**Table of electron affinity, band gap and ionisation energy for single layers**

For 9 single layers, the table gives the electron affinity, band gap and ionisation energy as calculated with PBEsol. The calculations were run in GPAW 26.7.0. The calculations start from structures that were relaxed earlier with rev-vdW-DF2.

| crystal | electron affinity (eV) | band gap (eV) | ionisation energy (eV) |
|---|---|---|---|
| PbO | 1.8 | 2.7 | 4.47 |
| InI | 2.7 | 2.2 | 4.92 |
| MoS2 | 4.2 | 1.7 | 5.98 |
| PbSe | 3.3 | 1.2 | 4.50 |
| WMoTe4 | 3.7 | 1.1 | 4.74 |
| Sn4SeS3 | 3.5 | 0.9 | 4.34 |
| BP | 4.3 | 0.9 | 5.17 |
| CrGaS2Br2 | 5.5 | 0.4 | 5.83 |
| NiI2 | 4.9 | 0.2 | 5.14 |

The two ends of the band gap column are PbO, whose value of 2.7 eV is the largest, and NiI2, whose value of 0.2 eV is the smallest. The band gap mostly runs against the electron affinity, so that a larger electron affinity tends to come with a smaller band gap. Sn4SeS3 and MoS2 are one counterexample. The electron affinity of MoS2 (4.2 eV) is larger than that of Sn4SeS3 (3.5 eV), but the band gap of MoS2 (1.7 eV) is larger than that of Sn4SeS3 (0.9 eV).